### Table of formation energy and mean nearest-neighbour distance for crystals of space group P4/mmm

Calculations with PBE in VASP gave the formation energy and mean nearest-neighbour distance shown here. The table contains 11 crystals of space group P4/mmm.

```
crystal    formation energy (eV/atom)  mean nearest-neighbour distance (Å)
ScBN2                          0.1079                               2.1092
Fe2PtRu                        0.0729                               2.5930
TaCo6Mo                       −0.1292                               2.5208
GaAuTe2                       −0.1413                               2.9107
FeRuSi4                       −0.2792                               2.3393
K5Br2N                        −0.5976                               3.1587
ZnSnO2                        −0.8512                               2.3637
Mg2SnPCl3                     −1.0198                               2.7173
CsPbIBr2                      −1.3038                               3.2952
Sr2TaSbO6                     −2.4089                               2.2195
CsScNb2O7                     −2.6122                               2.0990
```

The largest mean nearest-neighbour distance in the table belongs to CsPbIBr2, at 3.2952 Å. The smallest belongs to CsScNb2O7, at 2.0990 Å. The mean nearest-neighbour distance and the formation energy show no clear relation in this table. ScBN2 and CsScNb2O7 have nearly the same mean nearest-neighbour distance, at 2.1092 Å and 2.0990 Å. Their values of the formation energy differ clearly, at 0.1079 eV/atom and −2.6122 eV/atom.